### Computed static permittivity, volume per atom and band gap of crystals that contain gallium

For 6 crystals that contain gallium, the table gives the static permittivity, volume per atom and band gap as calculated with PBEsol. The calculations were run in the unnamed code. Calculations of this kind don't show whether all of these crystals can be made, and some of them exist only on paper.

\begin{tabular}{lrrrr}
\hline
crystal & structure & static relative permittivity & volume per atom (Å³) & band gap (eV) \\
\hline
LiGaMo2O8 & P-1 & 10.61 & 12.930 & 3.4 \\
Be2GaCuS4 & I-42m & 8.99 & 16.131 & 2.1 \\
YAl2GaN4 & Pm & 11.07 & 12.377 & 2.1 \\
GaS & Pnnm & 11.28 & 21.973 & 1.9 \\
Al4GaAsP4 & R3m & 11.15 & 20.852 & 1.3 \\
GaAlN2 & P4/mmm & 30.45 & 8.866 & 1.1 \\
\hline
\end{tabular}

Of all the crystals here, GaAlN2 has the highest static permittivity (30.45), while Be2GaCuS4 has the lowest (8.99). Crystals with a higher static permittivity mostly have a smaller band gap.

Compare LiGaMo2O8 and Be2GaCuS4: the static permittivity is higher for LiGaMo2O8 (10.61, against 8.99), but the band gap is larger (3.4 eV, against 2.1 eV). On average, the static permittivity is 17.56 for the 3 crystals that contain aluminium and 10.29 for the remaining ones.